**Titanium vacancies: outward shift of the neighbours and density of states near the Fermi level from calculation**

Unnamed-code calculations at the r2SCAN level supplied the outward shift of the neighbours and density of states near the Fermi level of the 9 titanium vacancies collected here.

| crystal | crystal structure | defect | mean outward shift of neighbours (Å) | DOS within 0.4 eV of the Fermi level (states/eV per atom) |
|---|---|---|---|---|
| Ti3NbSi4 | Pmmm | Ti vacancy (next to 8 Si and 4 Ti), cell of 31 atoms | -0.04 | 0.6 |
| TiReSi | P-62m | Ti vacancy, cell of 26 atoms | -0.04 | 0.5 |
| Ti3WC2 | Ima2 | Ti vacancy (site 2 of 2), cell of 23 atoms | 0.00 | 0.5 |
| TiVC2 | P4/mmm | Ti vacancy, cell of 31 atoms | 0.02 | 0.4 |
| HfTi5W2C8 | C2/m | Ti vacancy (site 1 of 3), cell of 31 atoms | 0.06 | 0.3 |
| Ti6CN5 | C2/m | Ti vacancy (next to 2 C and 4 N), cell of 23 atoms | 0.07 | 0.3 |
| TiNbCN | C2/m | Ti vacancy, cell of 31 atoms | 0.08 | 0.3 |
| ZrHf3Ti2N6 | C2/m | Ti vacancy, cell of 23 atoms | 0.10 | 0.3 |
| Zr2HfTi2N5 | Cm | Ti vacancy (site 1 of 2), cell of 29 atoms | 0.13 | 0.3 |

Sorting the table by outward shift of the neighbours reveals a broad trend: crystals with a larger outward shift of the neighbours mostly have a lower density of states near the Fermi level. Those that contain nitrogen, 4 in all, reach a mean outward shift of the neighbours of 0.10 Å, while the remaining crystals average 0.00 Å.